### Crystals that contain lanthanum: calculated volume per atom and density

We calculated the volume per atom and density of 7 crystals that contain lanthanum with SevenNet-l3i5 as implemented in SevenNet 0.13.0, and the table that follows reports the values obtained.

```
crystal             volume per atom (Å³)  density (g/cm³)
LaScNb2O8 (C2)                     12.84              5.4
La2MgWO6 (R-3)                     13.09              7.4
LaYSi2O7 (C2/m)                    14.12              4.2
LaClO (P4/nmm)                     19.87              5.3
LaCrSb3 (Pbcm)                     25.88              7.1
La6ZnPbC2 (P4/mmm)                 28.70              6.5
La5Sn3 (P6_3/mcm)                  34.69              6.3
```

Sorting the crystals by volume per atom does not bring their density into any recognizable order. The density follows from two quantities: the mean atomic mass in u, divided by the volume per atom in Å³, and multiplied by 1.6605 to convert the result to g/cm³. The calculated volume per atom reaches its largest value for La5Sn3, namely 34.69 Å³, and its smallest for LaScNb2O8, namely 12.84 Å³. The mean volume per atom amounts to 14.98 Å³ among the 4 crystals that contain oxygen and to 29.76 Å³ among the remaining ones.